## Calculated density, band gap and lattice parameter a of crystals with the cubic perovskite structure that contain oxygen

Listed below are the density, band gap and lattice parameter a of 8 crystals with the cubic perovskite structure that contain oxygen, as obtained from calculations at the SG4 level with VASP. Unlike the other columns, the mean atomic mass is not a result of the calculations but is obtained from the formula of each crystal.

```
crystal,density (g/cm³),mean atomic mass (u),band gap (eV),a (Å)
BaSnO3,7.20,61,0.9,4.124
SrGeO3,6.27,42,0.2,3.806
SrSiO3,5.57,33,2.9,3.655
BaPbO3,8.28,79,0.0,4.285
BaZrO3,6.28,55,3.2,4.181
SrSnO3,6.29,51,1.3,4.065
CaGeO3,5.10,32,0.9,3.739
BaGeO3,7.19,52,0.0,3.905
```

- With a lattice parameter a of 4.285 Å, BaPbO3 stands at the top of the set. SrSiO3 stands at the bottom, with 3.655 Å.
- In the majority of cases, the crystals of larger lattice parameter a are also those of higher mean atomic mass.
- One departure from the trend concerns BaZrO3 and BaSnO3. With 4.181 Å against 4.124 Å, BaZrO3 has the larger lattice parameter a, but its mean atomic mass (55 u) is lower than that of BaSnO3 (61 u).
- Of the crystals in the table, 4 contain barium. Their lattice parameter a averages 4.124 Å, against 3.816 Å for the others.
- Moving down the group for the element that varies gives BaGeO3 3.905 Å, BaSnO3 4.124 Å, BaPbO3 4.285 Å, with an increase in lattice parameter a at every step.